The table below lists the maximum zone-centre phonon frequency without LO shift and bulk modulus of 6 crystals that contain oxygen, all calculated with BLYP in SIESTA.

| crystal | max. phonon at Γ, no LO shift (cm⁻¹) | bulk modulus (GPa) |
|---|---|---|
| WO3 (ReO3 type) | 563.5 | 224.9 |
| ScGa2BiO6 (R3) | 579.0 | 102.5 |
| LaGa2BiO6 (R3) | 602.5 | 102.6 |
| PbTiO3 (cubic perovskite) | 453.3 | 167.8 |
| HfWO4 (P4/mmm) | 614.7 | 249.0 |
| TiSiO4 (F-43m) | 1036.6 | 105.7 |

There is no obvious link between maximum zone-centre phonon frequency without LO shift and bulk modulus among these crystals. At the top end of the maximum zone-centre phonon frequency without LO shift range sits TiSiO4 with 1036.6 cm⁻¹, and at the bottom end sits PbTiO3 with 453.3 cm⁻¹.